### Survey of point defects in crystals that contain silicon: defect formation energy and maximum shift of a host atom

For 15 point defects in crystals that contain silicon, the defect formation energy and maximum shift of a host atom were calculated with PET-OMat-S, using UPET 0.3.1. The table collects the results.

```
crystal	crystal structure	defect	defect formation energy (eV)	max. shift of a host atom (Å)
WSiGe	Fmm2	Si-on-Ge antisite (next to 1 Ge, 4 Si and 5 W), cell of 27 atoms	-0.637	0.034
Hf2Si	I4/mcm	H interstitial, cell of 25 atoms	-0.626	0.043
Hf2SiSnO8	I-4m2	Sn-on-Hf antisite (8-fold site), cell of 24 atoms	6.651	0.073
CoNiSi4	R-3m	Si vacancy (next to 1 Co and 3 Ni), cell of 35 atoms	1.682	0.079
Co3NiSi8	Pmmm	Co vacancy (site 1 of 2), cell of 23 atoms	2.434	0.110
Co4Si3Ge	R3	Co-on-Ge antisite, cell of 32 atoms	0.895	0.132
Ti2PdIrSi4	Pm	Ti-on-Ir antisite, cell of 32 atoms	-0.427	0.144
NiIrSi2	Pmn2_1	H interstitial, cell of 33 atoms	0.618	0.171
Si13Sn	R3m	Sn-on-Si antisite (site 4 of 13), cell of 42 atoms	0.553	0.177
Ti3TaSi4	Pmmm	Ti-on-Si antisite (site 1 of 2), cell of 32 atoms	0.256	0.220
SiSnC2	P6_3mc	Si-on-Sn antisite, cell of 32 atoms	-2.162	0.222
CoSi2	fluorite	N interstitial, cell of 25 atoms	1.784	0.323
Si7Ge2C	Cm	Ge vacancy (next to 2 Ge and 2 Si), cell of 29 atoms	1.778	0.614
TiSiC2	P6_3mc	Ti interstitial, cell of 33 atoms	0.390	1.091
Si7Ge	P3m1	Xe interstitial, cell of 33 atoms	7.126	1.611
```

The maximum shift of a host atom ranges from 0.034 Å for the Si-on-Ge antisite in WSiGe to 1.611 Å for the Xe interstitial in Si7Ge. In this table, the maximum shift of a host atom and the defect formation energy show no clear relation.

The energies below are for neutral defects, measured against the pure elements as the source and sink of atoms.